## Calculated density and volume per atom of crystals with the zinc-blende structure that contain carbon

This section reports density and volume per atom of 8 crystals with the zinc-blende structure that contain carbon, computed with PBE in VASP. Mean atomic masses follow from the formula of each crystal and are not results of the calculations.

\begin{tabular}{lrrr}
\hline
crystal & density (g/cm³) & mean atomic mass (u) & volume per atom (Å³) \\
\hline
IrC & 13.7 & 102 & 12.4 \\
HfC & 9.9 & 95 & 16.0 \\
PbC & 9.5 & 110 & 19.1 \\
CoC & 6.1 & 35 & 9.7 \\
SbC & 6.0 & 67 & 18.4 \\
LaC & 5.2 & 75 & 24.1 \\
BaC & 3.6 & 75 & 34.6 \\
KC & 1.2 & 26 & 35.0 \\
\hline
\end{tabular}

Of the crystals listed, KC has the largest volume per atom, at 35.0 Å³, and CoC the smallest, at 9.7 Å³. The volume per atom and the density broadly move in opposite directions: a larger volume per atom usually comes with a lower density. The tendency does not hold for HfC compared with CoC. With a larger volume per atom (16.0 Å³, against 9.7 Å³ for CoC), HfC has a higher density, 9.9 g/cm³ against 6.1 g/cm³. The mean atomic mass of HfC is 95 u, against 35 u for CoC. This outweighs the larger volume per atom of HfC, so HfC is the denser of the two, density being mean atomic mass over volume per atom.